### Volume per atom and density for a set of crystals that contain oxygen

This table collects calculated volume per atom and density for 8 crystals that contain oxygen. The calculations were carried out in UPET with PET-MAD-S 1.6. The mean atomic mass is fixed by the formula, so it is not one of the calculated results.

| crystal | mean atomic mass (u) | volume per atom (Å³) | density (g/cm³) |
|---|---|---|---|
| TiSi2O6 (C2/c) | 22 | 11.673 | 3.2 |
| ZrTi3O8 (I-42m) | 30 | 10.282 | 4.9 |
| Al2GaInO6 (Cm) | 33 | 10.322 | 5.4 |
| BaSrTi2O6 (Cm) | 42 | 12.476 | 5.5 |
| LaYO3 (Pnma) | 55 | 15.273 | 6.0 |
| Ba2TiPbO6 (P4/mmm) | 63 | 14.258 | 7.3 |
| Lu2Ge2O5 (P-3m1) | 64 | 15.901 | 6.7 |
| LaZnSbO (P4/nmm) | 86 | 21.419 | 6.6 |

The density is highest for Ba2TiPbO6, at 7.3 g/cm³, and lowest for TiSi2O6, at 3.2 g/cm³. On the whole, crystals with a higher mean atomic mass also have a higher density, although the pattern is not perfect. LaZnSbO goes against this. Its mean atomic mass is higher than that of Ba2TiPbO6 (86 u against 63 u), yet its density is lower (6.6 g/cm³ against 7.3 g/cm³). Although the atoms of LaZnSbO are heavier, it is the less dense of the two because they take up more room, with a volume per atom of 21.419 Å³ compared with 14.258 Å³ for Ba2TiPbO6. Density is the mean atomic mass divided by the volume per atom, so this fully accounts for the difference. These results do not show whether all of the crystals can be made in practice, and some of them have only been proposed on paper.